**Crystals that contain indium: band gaps**

Below you'll find 10 crystals that contain indium with their band gaps. These are calculated values. The method was rSCAN, run in GPAW. Before these calculations, the structures were relaxed with PBE+D3(BJ). The mean atomic mass was not calculated. It is read off from the formula of each crystal.

| crystal | structure | band gap (eV) | mean atomic mass (u) |
|---|---|---|---|
| InTe | R3m | 0.5 | 121.2 |
| AlInTe3 | Cm | 0.0 | 104.9 |
| InSe | R3m | 0.7 | 96.9 |
| InSe | P-6m2 | 0.7 | 96.9 |
| In4TeSeS2 | P3m1 | 0.4 | 91.2 |
| In4SeS3 | P3m1 | 1.0 | 79.3 |
| GaInSeS | P-6m2 | 1.0 | 73.9 |
| InS | P-6m2 | 1.1 | 73.4 |
| InS | R3m | 1.1 | 73.4 |
| AlInS3 | Cm | 1.4 | 47.6 |

For band gap, AlInS3 is at the top with 1.4 eV. AlInTe3 is at the bottom with 0.0 eV. Crystals with a larger band gap mostly have a lower mean atomic mass. It is a tendency, not a strict rule. InSe (R3m) is one case that doesn't fit. Its band gap of 0.7 eV is larger than the 0.4 eV of In4TeSeS2. Its mean atomic mass of 96.9 u is higher than the 91.2 u of In4TeSeS2.